### Numerical results for films that contain sulfur: surface energy and work function

For 8 films that contain sulfur, the surface energy and work function were calculated with PBEsol, using GPAW, and are listed below.

<table>
<tr><th>crystal</th><th>crystal structure</th><th>film</th><th>surface energy (J/m²)</th><th>work function (eV)</th></tr>
<tr><td>NbPS(001)</td><td>Immm</td><td>17.8 Å</td><td>1.421</td><td>5.1</td></tr>
<tr><td>Ni2SeS(11-20)</td><td>P-6m2</td><td>7.0 Å</td><td>0.506</td><td>4.8</td></tr>
<tr><td>InS(010)</td><td>Pnnm</td><td>21.3 Å</td><td>0.793</td><td>4.4</td></tr>
<tr><td>SnS(110)</td><td>rock salt</td><td>10.1 Å</td><td>0.474</td><td>4.0</td></tr>
<tr><td>IrCS4(010)</td><td>P2_1/c</td><td>5.7 Å</td><td>0.589</td><td>4.7</td></tr>
<tr><td>LuS(001)</td><td>rock salt</td><td>21.2 Å</td><td>0.667</td><td>2.5</td></tr>
<tr><td>Ti2SO(010)</td><td>Imm2</td><td>9.2 Å</td><td>1.869</td><td>3.7</td></tr>
<tr><td>FeS2(100)</td><td>Pnnm</td><td>4.4 Å</td><td>2.199</td><td>4.8</td></tr>
</table>

The work function ranges from 2.5 eV for LuS(001) to 5.1 eV for NbPS(001). No consistent trend connects the work function with the surface energy here.